**Calculated outward shift of the neighbours, maximum shift of a host atom and maximum gap near the Fermi level of point defects in crystals that contain antimony**

This table collects calculated outward shift of the neighbours, maximum shift of a host atom and maximum gap near the Fermi level for 10 point defects in crystals that contain antimony. All values come from PBEsol calculations carried out in VASP 6.6.1.

```
crystal,crystal structure,defect,mean outward shift of neighbours (Å),max. shift of a host atom (Å),max. gap near the Fermi level (eV)
Mg3Sb2,P-3m1,"Sb vacancy, −1.5% biaxial strain in the (0001) plane, cell of 44 atoms",-0.1,0.6,0.31
Tl3SbS3,R3m,"Sb-on-S antisite, cell of 28 atoms",0.1,0.5,0.38
NaBeSb,P6_3/mmc,"Sb-on-Be antisite, −1.6% biaxial strain in the (0001) plane, cell of 24 atoms",0.2,0.4,0.54
K3Au3Sb2,R-3m,"Sb vacancy, cell of 31 atoms",0.1,0.4,0.84
CsSb2Se4,P-1,"Se-on-Sb antisite (3-fold site), cell of 28 atoms",0.0,0.8,0.48
InAlSb2,R3m,"Sb-on-Al antisite, cell of 28 atoms",0.2,0.3,0.22
Al4GaSb5,Imm2,"Sb-on-Al antisite (site 1 of 2), cell of 30 atoms",0.3,0.3,0.41
ScNiSb,half-Heusler,"Sc vacancy, cell of 23 atoms",0.0,0.0,0.34
Rb2KAu3Sb2,R-3m,"Rb vacancy, cell of 31 atoms",-0.1,0.5,0.67
BiSb3Te2Se4,–,"Sb vacancy (site 1 of 3), sheet, cell of 19 atoms",0.0,0.3,0.68
```

The maximum gap near the Fermi level ranges from 0.22 eV for the Sb-on-Al antisite in InAlSb2 to 0.84 eV for the Sb vacancy in K3Au3Sb2. No consistent connection between the maximum shift of a host atom and the maximum gap near the Fermi level can be seen among these crystals.